## Crystals that contain oxygen, calculated band gaps

This table holds calculated band gaps for 6 crystals that contain oxygen. The method was r2SCAN+rVV10, and the program was VASP 6.6.1. Structures come from an earlier relaxation with PBE+D3(BJ). The column of mean atomic mass needs no calculation. The formula fixes it.

| crystal | mean atomic mass (u) | band gap (eV) |
|---|---|---|
| InAuO2 (P3m1) | 85.95 | 0.00 |
| P2Te2O (P4/nmm) | 66.63 | 0.00 |
| MgGeI2O2 (Pmm2) | 63.79 | 0.00 |
| Sn3PbO4 (Pmm2) | 78.42 | 0.39 |
| ZnO (P4_2/mnm) | 40.69 | 1.13 |
| V2O5 (P-1) | 25.98 | 2.12 |

In most cases, where the band gap is larger, the mean atomic mass is lower. Sn3PbO4 goes against this. Its band gap is larger than that of MgGeI2O2 (0.39 eV against 0.00 eV). Yet its mean atomic mass is higher (78.42 u against 63.79 u).